Calculations with PBE in CP2K 2026.2 gave the minimum direct gap and formation energy of 11 crystals that contain lead. The table shows the results. The mean atomic mass is set by the formula of each crystal. The calculations do not affect it.

| crystal | minimum direct gap (eV) | mean atomic mass (u) | formation energy (eV/atom) |
|---|---|---|---|
| Pb6Se5S (P2/m) | 0.31 | 139 | −0.5899 |
| Pb5TeS4 (C2/m) | 0.47 | 129 | −0.5258 |
| CsPbIBr2 (Pmmm) | 2.57 | 125 | −1.3089 |
| TaPb2SbS6 (C2/m) | 0.44 | 91 | −0.5033 |
| PbSnS3 (R3m) | 0.70 | 84 | −0.2928 |
| Cd3PbS4 (R3m) | 1.42 | 84 | −0.5487 |
| La2HfPbO6 (R-3) | 2.75 | 76 | −2.9023 |
| HfTiPb2O6 (I4mm) | 2.61 | 74 | −2.4490 |
| Ge2PbC3 (P3m1) | 0.98 | 65 | 0.9123 |
| HfMoPbO6 (F-43m) | 1.23 | 64 | −2.2419 |
| Zn3WPb3Sb2O14 (P321) | 2.49 | 64 | −1.3113 |

The minimum direct gap is largest for La2HfPbO6, at 2.75 eV. It is smallest for Pb6Se5S, at 0.31 eV. The minimum direct gap tends to fall as the formation energy rises. When the formation energy is higher, the minimum direct gap is mostly smaller.

An exception is Ge2PbC3. Its formation energy of 0.9123 eV/atom is higher than the −0.5899 eV/atom of Pb6Se5S. Its minimum direct gap of 0.98 eV is larger than the 0.31 eV of Pb6Se5S. The mean minimum direct gap is 0.67 eV for the 5 crystals that contain sulfur. It is 2.10 eV for the remaining ones.